Maximum atomic spin moment and maximum gap near the Fermi level of point defects in crystals that contain nitrogen

The maximum atomic spin moment and maximum gap near the Fermi level of 7 point defects in crystals that contain nitrogen are given in the table. All of them were obtained from calculations with PBEsol+D3(BJ) in SIESTA. Before these calculations, the structures were relaxed with r2SCAN, which is a different method from the one used for the values here.

| crystal | crystal structure | defect | max. spin moment of an atom (μB) | max. gap near the Fermi level (eV) |
|---|---|---|---|---|
| Zn4Si3GeN8 | P1 | C-doped, cell of 32 atoms | 0.534 | 2.44 |
| CuCSN | R3m | 6.25% Cd | 0.437 | 1.29 |
| Si3Ge3N8 | Pm | N vacancy (site 2 of 8), cell of 27 atoms | 0.415 | 1.57 |
| SiGe5N8 | Pm | 20% Sb | 0.394 | 0.53 |
| AlBN2 | P3m1 | Ge-doped, cell of 36 atoms | 0.255 | 2.09 |
| SrMg2N2 | P4mm | 8.33% Cu | 0.217 | 0.75 |
| Li14P2N6O3 | P-3 | N vacancy, cell of 24 atoms | 0.179 | 1.79 |

The maximum gap near the Fermi level is largest for C-doped Zn4Si3GeN8 (2.44 eV) and smallest for SiGe5N8 with 20% Sb (0.53 eV). There is no clear pattern linking the maximum gap near the Fermi level to the maximum atomic spin moment in these data.